We consider here 16 crystals that contain vanadium, whose formation energy and density were computed with WC in SIESTA 5.4.2 and are listed in the table that follows.

| crystal | structure | formation energy (eV/atom) | density (g/cm³) |
|---|---|---|---|
| V2Se5 | I4/mmm | -0.1471 | 3.5 |
| Ta3VSe10 | Amm2 | -0.2617 | 5.1 |
| Hf2VC3 | I4/mmm | -0.7615 | 10.9 |
| TiVC2 | R-3m | -0.7918 | 5.4 |
| VWN2 | P3m1 | -0.8308 | 9.8 |
| VMoN | Imma | -0.8659 | 8.0 |
| Zr2HfVS8 | C222 | -1.3313 | 4.3 |
| Ca3VN3 | Cmcm | -1.4303 | 3.3 |
| TaNb2VN4 | Pmm2 | -1.5640 | 9.6 |
| TaNbV2O10 | Amm2 | -2.5413 | 4.1 |
| NbVO4 | Cmmm | -2.6432 | 5.3 |
| Nb3VO8 | C222 | -2.6938 | 5.6 |
| TiVO4 | P2_1 | -2.8359 | 4.1 |
| Ti3VO8 | Cmmm | -3.0342 | 4.4 |
| LuScV2O8 | I-4m2 | -3.1556 | 5.1 |
| Ba2TiVO6 | P4/mmm | -3.1673 | 6.3 |

No evident connection between the density and the formation energy emerges from these values. Although the density of TiVC2, 5.4 g/cm³, is close to that of NbVO4, 5.3 g/cm³, their formation energies differ markedly, at -0.7918 eV/atom and -2.6432 eV/atom.